For 9 crystals of space group Cm, the density, volume per atom and band gap were calculated with TPSS. The calculations were performed with VASP, and the results are collected in the table. The mean atomic mass depends only on the chemical formula and is therefore not a result of the calculations.

```
crystal     mean atomic mass (u)  density (g/cm³)  volume per atom (Å³)  band gap (eV)
GeC7                       19.59             4.44                 7.326           1.34
ScAl3O6                    22.19             3.53                10.428           4.27
ScGa3O6                    35.01             5.11                11.388           2.75
TaNb2CO2                   68.46             9.93                11.444           0.00
Ga3InO6                    42.00             5.87                11.879           1.69
Zn3CdHg2O6                 67.14             7.67                14.532           0.00
Al2AsN                     35.72             3.80                15.608           1.46
Si4GeSn2C                  54.30             4.26                21.166           0.00
In3AsPN                    77.39             5.51                23.344           0.00
```

Of the crystals listed, In3AsPN has the largest volume per atom (23.344 Å³) and GeC7 the smallest volume per atom (7.326 Å³). The mean atomic masses and volumes per atom in the table are broadly correlated: crystals with a higher mean atomic mass mostly show a larger volume per atom. Counter to this tendency, the volume per atom of TaNb2CO2 (11.444 Å³) is smaller than that of Al2AsN (15.608 Å³), even though the mean atomic mass of TaNb2CO2 is higher (68.46 u vs 35.72 u). Averaged over the 5 crystals that contain oxygen, the volume per atom is 11.934 Å³. For the other crystals, the average is 16.861 Å³.